The following table gives mean nearest-neighbour distance and surface energy for 11 films with (10-10) faces. The values were obtained with SevenNet-0, as implemented in SevenNet.

```
crystal         crystal structure    film  mean nearest-neighbour distance (Å)  surface energy (J/m²)
AlN(10-10)               wurtzite  16.1 Å                               1.8643                   2.08
Sc2GaN3(10-10)              P-3m1   8.1 Å                               2.0564                   2.30
Li5Al4(10-10)               P-3m1   3.8 Å                               2.6964                   0.70
ZrHf2C3(10-10)              P-3m1   8.6 Å                               2.2282                   3.63
Al3Cu(10-10)                P-3m1   7.3 Å                               2.5154                   0.65
Sc2Pb(10-10)             P6_3/mmc   8.9 Å                               3.0295                   1.06
NiCu(10-10)                  R-3m   5.8 Å                               2.4270                   1.64
PtPb(10-10)             NiAs type  14.9 Å                               2.8229                   0.47
Co2Rh(10-10)            CdI2 type   9.0 Å                               2.4415                   2.14
ZnS(10-10)                 P6_3mc  10.9 Å                               2.2743                   0.77
Sc2AlN3(10-10)              P-3m1  10.8 Å                               2.0454                   2.54
```

Crystals with a higher surface energy mostly have a smaller mean nearest-neighbour distance. The tendency fails for ZrHf2C3(10-10) and AlN(10-10). Although ZrHf2C3(10-10) has the higher surface energy, 3.63 J/m² against 2.08 J/m², its mean nearest-neighbour distance of 2.2282 Å is larger than the 1.8643 Å of AlN(10-10).

Another case is Sc2Pb(10-10), whose surface energy (1.06 J/m²) is higher than that of Al3Cu(10-10) (0.65 J/m²), while its mean nearest-neighbour distance (3.0295 Å) is larger than that of Al3Cu(10-10) (2.5154 Å). Among these crystals, the mean nearest-neighbour distance is largest for Sc2Pb(10-10), at 3.0295 Å, and smallest for AlN(10-10), at 1.8643 Å.